### Volume per atom and density across crystals of space group P-4m2

I ran PBE calculations in VASP 6.6.1 on 9 crystals of space group P-4m2, and the table below collects their volume per atom and density. I took the mean atomic mass from the formula, not from the calculations.

\begin{tabular}{lrrr}
\hline
crystal & mean atomic mass (u) & volume per atom (Å³) & density (g/cm³) \\
\hline
Ba3Sr3Sn2S2 & 97.6 & 40.210 & 4.032 \\
Ga4Sb2AsP & 78.5 & 26.002 & 5.016 \\
Ba3Ca2Bi3 & 139.9 & 42.092 & 5.519 \\
Ti2Al3Ru3 & 60.0 & 14.628 & 6.809 \\
V2Co2SiSn & 61.1 & 14.760 & 6.873 \\
Ba3Hf3Al2C2 & 102.5 & 24.771 & 6.874 \\
HfNbSn2O8 & 53.1 & 11.636 & 7.573 \\
MnFe3CoPd3 & 75.1 & 13.575 & 9.185 \\
TiNb3Ir8 & 155.4 & 16.174 & 15.951 \\
\hline
\end{tabular}

Of all entries, Ba3Ca2Bi3 shows the largest volume per atom, 42.092 Å³. At the other end is HfNbSn2O8, with 11.636 Å³. Crystals with a larger volume per atom mostly have a higher mean atomic mass as well, though not in every case. Ba3Sr3Sn2S2 and TiNb3Ir8 do not fit the tendency. With 40.210 Å³ against 16.174 Å³, Ba3Sr3Sn2S2 has the larger volume per atom, while its mean atomic mass of 97.6 u is lower than the 155.4 u of TiNb3Ir8.